Results for crystals of space group P-3m1: lattice parameter a, Fermi velocity and density

For 8 crystals of space group P-3m1 I calculated the lattice parameter a, Fermi velocity and density with SCAN, using VASP, and the following table sets out the results. The mean atomic mass in the table is not a result of the calculations. It follows directly from the formula.

```
crystal  a (Å)  mean Fermi velocity (×10⁵ m/s)  density (g/cm³)  mean atomic mass (u)
NiCu2Ag   2.63                            5.95            9.669                 73.41
IrRu      2.69                            5.63           18.053                146.64
VWN2      2.79                            5.07           11.746                 65.70
NbMoN2    2.88                            6.16            8.702                 54.22
TaAl      2.89                            4.46           10.267                103.97
AlAg      2.94                            8.46            6.822                 67.43
TiAl      2.94                            3.96            3.741                 37.42
InCu2Ag   2.95                            9.94            9.157                 87.45
```

Here Fermi velocity and lattice parameter a do not follow each other in any obvious way. At one end of the range in Fermi velocity stands InCu2Ag with 9.94 ×10⁵ m/s, at the other TiAl with 3.96 ×10⁵ m/s. The mean Fermi velocity is 8.12 ×10⁵ m/s for the 3 crystals that contain silver and 5.06 ×10⁵ m/s for all others.